The table below gives the static permittivity and density of 18 crystals that contain titanium, as calculated with PBE in VASP. PBE usually gives volumes slightly larger than measured, and so densities that are slightly too low.

| crystal | static relative permittivity | density (g/cm³) |
|---|---|---|
| La2MgTiO6 (R-3) | 78.01 | 6.0 |
| Sr2HfTiO6 (I4/m) | 75.48 | 6.3 |
| Hf3TiO8 (I-42m) | 45.34 | 8.9 |
| Sr2TiSnO6 (I4/m) | 35.47 | 5.6 |
| HfTiO4 (P4/nbm) | 33.33 | 7.6 |
| Ti3GeO8 (P-4m2) | 32.29 | 4.1 |
| LaTi2TaO8 (I-4m2) | 24.84 | 5.6 |
| TiSnO4 (Pnc2) | 22.76 | 5.5 |
| TiZn2GeO6 (R3) | 22.63 | 5.5 |
| Ca2ZrTiO6 (P4mm) | 21.19 | 3.8 |
| Li8TiO6 (R-3) | 17.98 | 2.6 |
| Mg4TiN4 (P-43m) | 15.55 | 2.9 |
| K2TiCl6 (Fm-3m) | 12.89 | 2.2 |
| TiSiN2O (Cc) | 9.18 | 2.8 |
| Rb2TiCl6 (Fm-3m) | 8.64 | 2.7 |
| TiO2 (P3_221) | 8.50 | 2.2 |
| TiO2 (Fd-3m) | 7.45 | 1.8 |
| KNaTiF6 (F-43m) | 6.73 | 2.5 |

The highest static permittivity in the table is found for La2MgTiO6 (78.01), and the lowest for KNaTiF6 (6.73). The density and the static permittivity broadly rise together: the crystals with a higher density mostly have a higher static permittivity. An exception is seen with Hf3TiO8 and La2MgTiO6: Hf3TiO8 has the higher density (8.9 g/cm³ against 6.0 g/cm³), yet its static permittivity (45.34) is lower than that of La2MgTiO6 (78.01). A mean static permittivity of 51.38 is found for the 3 crystals that contain hafnium, compared with 21.61 for the rest.